Collected below are the minimum direct gaps of 9 crystals of two elements, obtained from LDA calculations carried out with GPAW with local orbitals. The crystal structures had been relaxed beforehand with r2SCAN. Only the mean atomic mass is independent of the calculations. It is obtained from the formula of each crystal.

| crystal | structure | mean atomic mass (u) | minimum direct gap (eV) |
|---|---|---|---|
| Si5Ge7 | Pm | 54.07 | 0.6 |
| BSb | wurtzite | 66.28 | 1.4 |
| Ta2O5 | I4/mmm | 63.13 | 1.4 |
| Y2S3 | P-3m1 | 54.80 | 1.9 |
| InCl | Cmcm | 75.13 | 1.3 |
| AuF | I4_1/amd | 107.98 | 0.4 |
| TiO2 | rutile | 26.62 | 1.7 |
| AuBr | I4_1/amd | 138.44 | 1.9 |
| Si3Ge | Pmc2_1 | 39.22 | 0.4 |

Consider Si5Ge7 and Y2S3. Their mean atomic mass is practically the same, 54.07 u against 54.80 u, but their minimum direct gap is not, at 0.6 eV against 1.9 eV. The mean atomic mass gives little indication of the minimum direct gap here.